**Calculated lattice parameter b, band gap and volume per atom across crystals of space group Ibam**

We compute the lattice parameter b, band gap and volume per atom of 7 crystals of space group Ibam with PBE+D3(BJ), using CP2K, and collect the results in the table.

```
crystal   b (Å)  band gap (eV)  volume per atom (Å³)
Sr2ZnBi2  13.79           0.00                  33.4
Ca2ZnBi2  13.19           0.00                  29.5
Ba2ZnBi2  14.43           0.00                  37.9
GeSe2      9.31           0.54                  28.5
GeS2       9.23           1.48                  25.0
Sr2SeCl2  10.74           2.65                  34.4
Sr2SCl2   10.89           2.92                  32.1
```

The volume per atom ranges from 25.0 Å³ for GeS2 to 37.9 Å³ for Ba2ZnBi2. A larger lattice parameter b tends to go with a larger volume per atom in this set.

An exception is Ca2ZnBi2, whose lattice parameter b of 13.19 Å is larger than that of Sr2SeCl2 (10.74 Å), while its volume per atom, 29.5 Å³, is smaller than that of Sr2SeCl2, 34.4 Å³. Along the series Ca2ZnBi2 29.5 Å³, Sr2ZnBi2 33.4 Å³, Ba2ZnBi2 37.9 Å³, the volume per atom rises at each step down the group. For the 3 crystals that contain zinc, the mean volume per atom is 33.6 Å³, while the remaining crystals average 30.0 Å³.